The table below lists density of states near the Fermi level and work function for 6 films that contain gallium, calculated with r2SCAN+SOC in the unnamed plane-wave code. These calculations start from structures relaxed earlier with r2SCAN.

```
crystal          crystal structure    film  DOS within 0.2 eV of the Fermi level (states/eV per atom)  work function (eV)
HfGaNi(10-10)                P-62m  11.8 Å                                                      0.525                 4.1
Li2GaAu(110)                 F-43m  10.9 Å                                                      0.334                 3.9
TiGa3(111)              Cu3Au type   6.8 Å                                                      0.523                 4.5
CaGaPt(010)                   Pnma   8.8 Å                                                      0.531                 3.6
Sc4GaPt3(11-20)               R-3m  11.6 Å                                                      0.561                 3.8
Ti2GaC(11-20)             P6_3/mmc   6.1 Å                                                      0.685                 3.1
```

Of all entries, Ti2GaC(11-20) shows the highest density of states near the Fermi level (0.685 states/eV per atom) and Li2GaAu(110) the lowest (0.334 states/eV per atom). On the whole, the density of states near the Fermi level falls as the work function rises: where the work function is larger, the density of states near the Fermi level is mostly lower. For HfGaNi(10-10) and Li2GaAu(110) the order is different: HfGaNi(10-10) has the larger work function (4.1 eV versus 3.9 eV), while its density of states near the Fermi level (0.525 states/eV per atom) is higher than that of Li2GaAu(110) (0.334 states/eV per atom).